**Crystals of space group Cm that contain nitrogen: band gaps**

What follows is a table of band gaps for 15 crystals of space group Cm that contain nitrogen, computed with PBEsol in GPAW 26.7.0. All calculations start from structures already relaxed with PBE. Mean atomic mass in the table comes from the formula, not from the calculations.

| crystal | band gap (eV) | mean atomic mass (u) |
|---|---|---|
| B6SbN5 | 0.000 | 21 |
| Ga2In4As3N3 | 0.000 | 72 |
| Al2In3As3N2 | 0.000 | 65 |
| Al2In4Sb3N3 | 0.000 | 77 |
| Al2In4P3N3 | 0.000 | 54 |
| Zr4HfTaNbN7 | 0.000 | 65 |
| In5AsP3N | 0.000 | 76 |
| Al2GaIn3N6 | 0.767 | 46 |
| YAl2In3N6 | 0.801 | 48 |
| AlInBN3 | 0.825 | 32 |
| ScAl2In3N6 | 1.068 | 44 |
| B6PN5 | 1.177 | 14 |
| YScGa2N4 | 1.271 | 41 |
| Al3GaIn2N6 | 1.358 | 39 |
| AlGa5N6 | 2.103 | 38 |

By and large, the mean atomic mass is lower for crystals whose band gap is larger. YAl2In3N6 goes against this: its band gap is larger than that of B6SbN5 (0.801 eV against 0.000 eV), yet its mean atomic mass is higher, 48 u against 21 u. The 3 crystals that contain arsenic have a mean band gap of 0.000 eV, the others one of 0.781 eV.